**Calculated mean nearest-neighbour distance, density of states near the Fermi level and work function across films with (101) faces that contain aluminium**

Here we compare 15 films with (101) faces that contain aluminium by their mean nearest-neighbour distance, density of states near the Fermi level and work function. Every value comes from a PBEsol calculation in the unnamed code.

```
crystal,crystal structure,film,mean nearest-neighbour distance (Å),DOS within 0.2 eV of the Fermi level (states/eV per atom),work function (eV)
Th4AlIn(101),–,"9 Å, In at the surface",3.064,1.19,3.43
Th8La2Al5(101),–,"11 Å, La at the surface",3.033,1.24,2.94
Th8Y2Al5(101),–,"11 Å, Y at the surface",3.016,1.21,3.22
Th4AlGa(101),–,"9 Å, Ga at the surface",3.009,1.19,3.29
Th8Sc2Al5(101),–,"11 Å, Sc at the surface",2.991,1.22,3.49
Sc3AlCu2(101),P4/mmm,9.2 Å,2.728,1.16,3.62
Ti5AlSb2(101),I4/mcm,9.2 Å,2.700,1.24,3.92
AlW2Ge3(101),–,"12 Å, Al at the surface",2.612,0.56,4.44
Al9Co8Ru2Ge(101),–,"11 Å, Ge at the surface",2.431,0.66,4.37
Al5Co4Ru(101),–,"11 Å, Al at the surface",2.429,0.64,4.19
TiAl9Co8Ru2(101),–,"11 Å, Ti at the surface",2.417,0.66,4.02
Al3Fe4(101),I4/mmm,8.7 Å,2.415,0.73,4.25
CrAl(101),P4/nmm,10.6 Å,2.411,0.67,3.95
Al4GaCo5(101),P4/mmm,11.1 Å,2.406,0.60,4.11
AlNiRuSi3(101),–,"13 Å, Al at the surface",2.317,0.43,4.33
```

Where the work function is larger, the density of states near the Fermi level tends to be lower. Compare Ti5AlSb2(101) with Th4AlGa(101). The work function is larger for Ti5AlSb2(101), 3.92 eV against 3.29 eV, and still the density of states near the Fermi level of Ti5AlSb2(101) is higher: 1.24 states/eV per atom against 1.19 states/eV per atom.

On average, the density of states near the Fermi level comes to 1.21 states/eV per atom for the 5 crystals that contain thorium and to 0.73 states/eV per atom for the rest. The work function barely separates Ti5AlSb2(101) (3.92 eV) from CrAl(101) (3.95 eV). The density of states near the Fermi level does, with 1.24 states/eV per atom against 0.67 states/eV per atom.